# Crystals of two elements, calculated volume per atom and density of states near the Fermi level

For 7 crystals of two elements, the volume per atom and density of states near the Fermi level below were calculated with rMS-RPBEl using VASP.

| crystal | structure | volume per atom (Å³) | DOS within 0.2 eV of the Fermi level (states/eV per atom) |
|---|---|---|---|
| WSi2 | I4/mmm | 13.469 | 0.080 |
| PdSe2 | Pnnm | 20.729 | 0.474 |
| NiSe2 | Pnnm | 17.792 | 0.581 |
| Sn3Bi | I-42d | 28.965 | 0.503 |
| PtSe2 | Pnnm | 20.843 | 0.483 |
| CoSi | CsCl type | 10.665 | 0.569 |
| SiSn3 | I-42d | 24.473 | 0.492 |

The density of states near the Fermi level and the volume per atom show no clear relation in this table. Down the group, the density of states near the Fermi level changes without a steady direction: NiSe2 0.581 states/eV per atom, PdSe2 0.474 states/eV per atom, PtSe2 0.483 states/eV per atom. The density of states near the Fermi level is highest for NiSe2 and lowest for WSi2, at 0.581 states/eV per atom and 0.080 states/eV per atom.